# Table of elastic constant C33, Young's modulus and elastic constant C44 for crystals of space group P-6m2

Below are 10 crystals of space group P-6m2 with their elastic constant C33, Young's modulus and elastic constant C44. All values were calculated with r2SCAN using the unnamed code.

```
crystal    C33 (GPa)  Young's modulus (GPa)  C44 (GPa)
Al2InCuO4      520.2                    239      48.64
Na6BiSb         48.1                     33       8.85
Mo2AlC         409.4                    313     167.09
MgBe3          219.1                    170      96.50
TaNb2C3        736.8                    295      47.21
HfNbN2         609.9                    438     141.93
WMo3N4         768.0                    585     236.86
BaAlSi          80.9                     96      37.57
TaVC2          739.0                    308      53.40
TaNb2P3        423.7                    308     191.04
```

Crystals with a higher elastic constant C44 mostly have a higher Young's modulus as well. MgBe3 goes against this: its elastic constant C44 is higher than that of TaNb2C3 (96.50 GPa against 47.21 GPa), yet its Young's modulus is lower (170 GPa against 295 GPa). The highest Young's modulus in the table belongs to WMo3N4 (585 GPa), the lowest to Na6BiSb (33 GPa).